Below are 8 crystals of space group Cmc2_1 that contain tellurium with their effective electron mass and density. The values come from r2SCAN calculations in VASP.

| crystal | electron mass (mₑ) | density (g/cm³) |
|---|---|---|
| Cs2Te3 | 0.4 | 4.58 |
| Zn3TeS2 | 0.2 | 4.83 |
| MgZnCdTeSe2 | 0.1 | 4.85 |
| Zn3Te2S | 0.1 | 5.29 |
| Cd3TeSe2 | 0.1 | 5.57 |
| Zn2CdTe3 | 0.1 | 5.66 |
| ZrGeTe4 | 0.4 | 5.95 |
| HfGeTe4 | 0.4 | 6.79 |

Across this table, the density gives no clear guide to the effective electron mass. HfGeTe4 has the highest density in the table (6.79 g/cm³) and Cs2Te3 the lowest (4.58 g/cm³).